## Calculated volume per atom, Fermi velocity and elastic constant C12 of elemental crystals

We computed the volume per atom, Fermi velocity and elastic constant C12 of 6 elemental crystals at the vdW-DF-C09 level in SIESTA, and the table gathers the values.

```
crystal  structure  volume per atom (Å³)  mean Fermi velocity (×10⁵ m/s)  C12 (GPa)
Al             fcc                16.617                            15.0       60.6
Ag             fcc                16.796                            14.5      103.8
Mo             bcc                15.461                             8.0      173.5
Pd             fcc                14.524                             2.9      186.7
Rh             fcc                13.602                             6.1      209.2
Co             fcc                10.442                             3.7      212.3
```

Broadly, where the elastic constant C12 is higher, the volume per atom is smaller. One departure concerns Ag and Al. With 103.8 GPa, Ag has a higher elastic constant C12 than Al with 60.6 GPa, but its volume per atom is larger: 16.796 Å³ compared with 16.617 Å³.